For 14 crystals that contain platinum I calculated the densities of states near the Fermi level with r2SCAN, running the calculations in VASP. The table lists the results. The structures used here had already been relaxed with PBEsol. The mean atomic mass follows from the chemical formula alone, so it is not a computed result. Calculations of this kind do not show whether all of these crystals can be made, and some of them exist only on paper.

```
crystal    structure  DOS within 0.2 eV of the Fermi level (states/eV per atom)  mean atomic mass (u)
HfPtSi4         Amm2                                                       0.43                 80.98
Ni2PdPt         C2/m                                                       0.66                104.72
InCuAgPt        Pmmm                                                       0.36                120.33
Co2PdPt       P2_1/m                                                       0.90                104.84
Al6Pt3Ir        P3m1                                                       0.24                 93.94
YPt             Pnma                                                       0.54                141.99
NiPtRu2           Cm                                                       1.06                113.98
Al4CuPt       P4/mmm                                                       0.33                 61.09
TaPt6SiGe        P-6                                                       0.30                161.35
HfPt8Mo          P-1                                                       0.97                183.51
PdPt2Sn6       P-3m1                                                       0.31                134.32
AlPtMo6         Pm-3                                                       0.55                 99.72
Ba2CdPtC6      Fm-3m                                                       1.04                 65.42
Ag2PtH4       I4/mmm                                                       0.02                 59.26
```

Across this table, the mean atomic mass shows no clear dependence on the density of states near the Fermi level. The density of states near the Fermi level is highest for NiPtRu2, at 1.06 states/eV per atom, and lowest for Ag2PtH4, at 0.02 states/eV per atom.